Table of maximum shift of a host atom and defect formation energy for point defects in crystals that contain gallium

The table lists maximum shift of a host atom and defect formation energy for 13 point defects in crystals that contain gallium. All values were calculated with PET-OMat-S in UPET.

<table>
<tr><th>crystal</th><th>crystal structure</th><th>defect</th><th>max. shift of a host atom (Å)</th><th>defect formation energy (eV)</th></tr>
<tr><td>Zn2Al3GaO8</td><td>Cm</td><td>Al-on-Zn antisite (site 2 of 2), cell of 28 atoms</td><td>0.262</td><td>-2.2</td></tr>
<tr><td>AlGa2AsN2</td><td>P3m1</td><td>As vacancy, cell of 23 atoms</td><td>0.354</td><td>-0.6</td></tr>
<tr><td>AlGaIn2As4</td><td>R3m</td><td>In-on-As antisite (next to 4 In), cell of 32 atoms</td><td>0.185</td><td>1.8</td></tr>
<tr><td>Ga7Sb2As4P</td><td>R3m</td><td>Sb-on-As antisite (site 2 of 4), cell of 42 atoms</td><td>0.166</td><td>0.4</td></tr>
<tr><td>Ga4In2Sb5P</td><td>Pm</td><td>P-on-Ga antisite (site 4 of 4), cell of 24 atoms</td><td>0.102</td><td>1.6</td></tr>
<tr><td>Al4GaInN6</td><td>P3m1</td><td>N vacancy (site 1 of 6), cell of 35 atoms</td><td>0.418</td><td>0.5</td></tr>
<tr><td>Al3GaAsP3</td><td>R3m</td><td>P vacancy (next to 4 Al), cell of 31 atoms</td><td>0.189</td><td>3.9</td></tr>
<tr><td>GaInAsP</td><td>I2_12_12_1</td><td>Ga vacancy, cell of 31 atoms</td><td>0.398</td><td>3.4</td></tr>
<tr><td>Sc2GaN3</td><td>P3m1</td><td>Sc vacancy (site 1 of 4), cell of 35 atoms</td><td>0.336</td><td>9.7</td></tr>
<tr><td>Al3GaIn2As6</td><td>C2/m</td><td>In vacancy, cell of 35 atoms</td><td>0.506</td><td>0.9</td></tr>
<tr><td>GaB5As6</td><td>Pmm2</td><td>B vacancy (site 3 of 3), cell of 23 atoms</td><td>0.071</td><td>1.8</td></tr>
<tr><td>AlGa2InAs4</td><td>P3m1</td><td>As vacancy (next to 3 Ga and 1 In), cell of 31 atoms</td><td>0.893</td><td>2.6</td></tr>
<tr><td>Al3Ga2InN6</td><td>Cm</td><td>N vacancy (site 3 of 6), cell of 23 atoms</td><td>0.155</td><td>3.6</td></tr>
</table>

The defect formation energy ranges from -2.2 eV for the Al-on-Zn antisite in Zn2Al3GaO8 to 9.7 eV for the Sc vacancy in Sc2GaN3. In this table, the defect formation energy and the maximum shift of a host atom show no clear relation.